**Crystals of space group Pm and their formation energy, volume per atom and density**

For 10 crystals of space group Pm, the table gives the formation energy, volume per atom and density. The calculations used PBEsol as implemented in VASP. The mean atomic mass needs no calculation. It follows from the formula.

```
crystal	formation energy (eV/atom)	volume per atom (Å³)	mean atomic mass (u)	density (g/cm³)
La2ScFeO6	-2.9679	14.932	47	5.278
ZrCrO5	-2.2483	12.177	32	4.348
MnAl5Co2NiPt	-0.6177	12.109	56	7.700
Al2InSbN4	-0.5108	13.482	43	5.336
PdIr3SiGe3	-0.4913	15.201	116	12.686
Sn2Pb6TeSe7	-0.4857	28.492	135	7.872
Co4SiGe3	-0.3588	12.335	60	8.106
Ta2RuCN2	-0.3452	11.227	84	12.400
ZrHfTaSi	-0.2791	18.712	120	10.621
Ga3InAs3P	-0.2752	23.337	72	5.156
```

The formation energy tends to be higher in crystals whose mean atomic mass is higher. For Sn2Pb6TeSe7 and Ga3InAs3P the order is not as expected. Sn2Pb6TeSe7 has a higher mean atomic mass (135 u against 72 u) and a lower formation energy (-0.4857 eV/atom against -0.2752 eV/atom). PdIr3SiGe3 and Co4SiGe3 are also an exception. PdIr3SiGe3 has the higher mean atomic mass (116 u against 60 u), yet its formation energy is lower (-0.4913 eV/atom against -0.3588 eV/atom). Some of these crystals exist only on paper. The calculations do not show whether all of them can be made.